## Table of substitution energy and maximum gap near the Fermi level for aluminium-doped crystals

Calculations with PBE in Quantum ESPRESSO yield the substitution energy and maximum gap near the Fermi level of the 13 aluminium-doped crystals in the table.

| crystal | crystal structure | defect | substitution energy (eV) | max. gap near the Fermi level (eV) |
|---|---|---|---|---|
| Sc3InN4 | C2/m | Al-doped, cell of 48 atoms | -2.5 | 0.789 |
| MgHfSi2O7 | C2 | Al-doped, cell of 44 atoms | 3.0 | 4.643 |
| ZrTi2Pb3O9 | Cmm2 | Al-doped, cell of 30 atoms | 2.9 | 2.305 |
| TiPtGe | half-Heusler | Al-doped, cell of 24 atoms | 0.3 | 0.794 |
| ScGaN2 | R-3m | Al-doped, +1% biaxial strain in the (0001) plane, cell of 28 atoms | -2.1 | 1.407 |
| MgSnAs2 | I-42d | Al-doped, cell of 32 atoms | 0.0 | 0.525 |
| YScInN3 | I4mm | Al-doped, cell of 30 atoms | 2.3 | 1.093 |
| SiPbC2 | P-4m2 | Al-doped, cell of 32 atoms | 0.5 | 0.927 |
| MgZn3O4 | P3m1 | Al-doped, cell of 32 atoms | -2.6 | 1.246 |
| HgSO4 | – | Al-doped, sheet, cell of 24 atoms | -5.4 | 2.648 |
| Mg2ScGa3O8 | Cm | Al-doped, cell of 28 atoms | -3.0 | 2.682 |
| Si5Ge3 | Cm | Al-doped, cell of 32 atoms | 0.6 | 0.535 |
| KMgAs | P4/nmm | Al-doped, cell of 24 atoms | 1.3 | 0.939 |

In the table, the largest maximum gap near the Fermi level belongs to Al-doped MgHfSi2O7 (4.643 eV) and the smallest maximum gap near the Fermi level to Al-doped MgSnAs2 (0.525 eV). In this table, the maximum gap near the Fermi level and the substitution energy show no clear connection. The mean maximum gap near the Fermi level is 2.705 eV for the 5 crystals that contain oxygen and 0.876 eV for all others.